## Crystals of space group Amm2: calculated density, density of states near the Fermi level and mean nearest-neighbour distance

Using PBEsol as implemented in VASP, we computed the density, density of states near the Fermi level and mean nearest-neighbour distance of 16 crystals of space group Amm2. The table below summarizes these values.

| crystal | density (g/cm³) | DOS within 0.2 eV of the Fermi level (states/eV per atom) | mean nearest-neighbour distance (Å) |
|---|---|---|---|
| TiInBi2O6 | 7.862 | 0.333 | 1.987 |
| TiNbPb2O6 | 8.499 | 0.275 | 2.088 |
| Nb3V2CN4 | 7.536 | 0.413 | 2.141 |
| Mn3Ni2AgP3 | 7.459 | 0.624 | 2.252 |
| Mo6BC3 | 9.465 | 0.563 | 2.256 |
| NiIrSi | 12.238 | 0.718 | 2.323 |
| CoNi5Si2Ge | 8.140 | 0.529 | 2.331 |
| TiAl2CoNi2 | 6.378 | 0.645 | 2.459 |
| Ti3CoPd2Ge3 | 8.007 | 0.821 | 2.465 |
| Pd5PtGe3 | 11.746 | 0.238 | 2.515 |
| V2Si3Ge | 5.529 | 0.414 | 2.555 |
| Zr3Ru2MoSi3 | 7.660 | 0.352 | 2.565 |
| In2Cu3Bi | 9.152 | 0.339 | 2.638 |
| NbW | 13.964 | 0.615 | 2.745 |
| Li3Mg3Ag2 | 3.565 | 0.349 | 2.854 |
| Ca2AgSn | 4.757 | 0.488 | 3.079 |

Among these crystals, Ca2AgSn has the largest mean nearest-neighbour distance at 3.079 Å, while TiInBi2O6 has the smallest at 1.987 Å. The data give no clear sign that the mean nearest-neighbour distance depends on the density in this set. TiInBi2O6 and Ti3CoPd2Ge3 have nearly the same density (7.862 g/cm³ and 8.007 g/cm³), but their mean nearest-neighbour distance differs clearly, at 1.987 Å and 2.465 Å.